### Density and volume per atom for a set of crystals of space group C2/m

For 9 crystals of space group C2/m, the density and volume per atom were calculated with PBEsol, using VASP, and are collected in the table that follows. The mean atomic mass in the table is not a result of the calculations. It follows directly from the chemical formula.

```
crystal      mean atomic mass (u)  density (g/cm³)  volume per atom (Å³)
C                            12.0             2.17                  9.18
Na                           23.0             1.05                 36.37
K                            39.1             0.88                 73.49
HgC2S2N2                     45.2             3.76                 19.97
NaScSe2                      56.5             4.17                 22.50
Cu                           63.5             9.29                 11.36
Ba4ZrHf3O12                  68.4             7.88                 14.42
SrY2Bi2                     136.7             6.52                 34.79
TaSb2                       141.5            10.61                 22.14
```

On the whole, crystals with a higher mean atomic mass also have a higher density. One exception is K. Its mean atomic mass of 39.1 u exceeds the 12.0 u of C, while its density, at 0.88 g/cm³, is lower than that of C, at 2.17 g/cm³. The lower density of K compared with C, despite its heavier atoms, is explained entirely by the space the atoms occupy. For K the volume per atom is 73.49 Å³, and for C it is 9.18 Å³. The tendency also fails for SrY2Bi2 compared with Cu. The mean atomic mass of SrY2Bi2 is higher, 136.7 u as opposed to 63.5 u, yet SrY2Bi2 has the lower density, 6.52 g/cm³ as against 9.29 g/cm³. Although the atoms of SrY2Bi2 are heavier than those of Cu, SrY2Bi2 has the lower density. This follows from the volume per atom, which is 34.79 Å³ for SrY2Bi2 and only 11.36 Å³ for Cu. The larger volume more than offsets the greater mass. The highest density in the table belongs to TaSb2 (10.61 g/cm³), the lowest to K (0.88 g/cm³).